## Films with (11-20) faces: calculated surface energy, ionisation energy and band gap

For 9 films with (11-20) faces, the surface energy, ionisation energy and band gap were calculated with CP2K at the PBEsol level. The results are given in the table.

| crystal | crystal structure | film | surface energy (J/m²) | ionisation energy (eV) | band gap (eV) |
|---|---|---|---|---|---|
| Sn3Te2Se(11-20) | P-3m1 | 8.7 Å | 0.3 | 4.241 | 0.367 |
| CdSe(11-20) | NiAs type | 6.1 Å | 0.4 | 5.658 | 0.482 |
| GeSb2Se4(11-20) | R-3m | 7.6 Å | 0.2 | 4.742 | 0.544 |
| CdO(11-20) | wurtzite | 7.3 Å | 0.8 | 6.011 | 0.706 |
| ZnCdO2(11-20) | P3m1 | 5.1 Å | 0.8 | 5.872 | 1.126 |
| ZnTe(11-20) | wurtzite | 6.4 Å | 0.3 | 5.408 | 1.892 |
| LaAlO3(11-20) | R-3c | 8.0 Å | 1.5 | 6.279 | 3.706 |
| SrCdF4(11-20) | R-3m | 5.9 Å | 0.5 | 6.473 | 3.862 |
| SrTa2O6(11-20) | P-31m | 10.6 Å | 1.0 | 7.832 | 4.317 |

A higher ionisation energy is, in most cases, accompanied by a larger band gap. CdO(11-20) goes against this: its ionisation energy is higher than that of ZnTe(11-20) (6.011 eV against 5.408 eV), yet its band gap is smaller (0.706 eV against 1.892 eV). Averaged over the 3 crystals that contain selenium, the ionisation energy is 4.880 eV. For the remaining crystals, the average is 6.312 eV.